We ran r2SCAN calculations in the unnamed code for 20 crystals of four elements. The table shows the resulting volume per atom and density of states near the Fermi level.

```
crystal,structure,volume per atom (Å³),DOS within 0.2 eV of the Fermi level (states/eV per atom)
CdHgTeS,P4/mmm,24.64,0.21
AlGa3As3N,P3m1,19.85,0.06
LaNi2SiPb,I4mm,19.17,0.74
CuAg3Pd2Sn2,Pm,16.99,0.34
LaNiBP,P4/nmm,16.62,0.30
TiTa2CrW2,C2/m,16.23,0.40
ZrTiTa2Si4,Pmm2,15.99,0.45
TiNbRhMo,F-43m,15.66,0.45
ZrPtRuSi2,I-4m2,15.56,0.35
NbSn2SbO6,Pmm2,15.05,0.23
NbCrW2P2,P4mm,14.52,0.45
Ba2ZrTaO6,Fm-3m,14.28,0.20
Ti3Al2WC2,P3m1,13.55,0.35
Nb2W2CN,P4mm,12.73,0.31
TaNbRuN3,Amm2,10.93,0.27
TaMoCO,P3m1,10.90,0.50
ZrHfSiN3,I4mm,10.75,0.13
TiTa2NbN4,I-4m2,10.39,0.44
ZrV2CN2,P3m1,9.93,0.63
ZnGa2SiO6,P4/mmm,9.78,0.23
```

The density of states near the Fermi level is highest for LaNi2SiPb (0.74 states/eV per atom) and lowest for AlGa3As3N (0.06 states/eV per atom). The volume per atom does not tell you much about the density of states near the Fermi level here. We see no clear trend.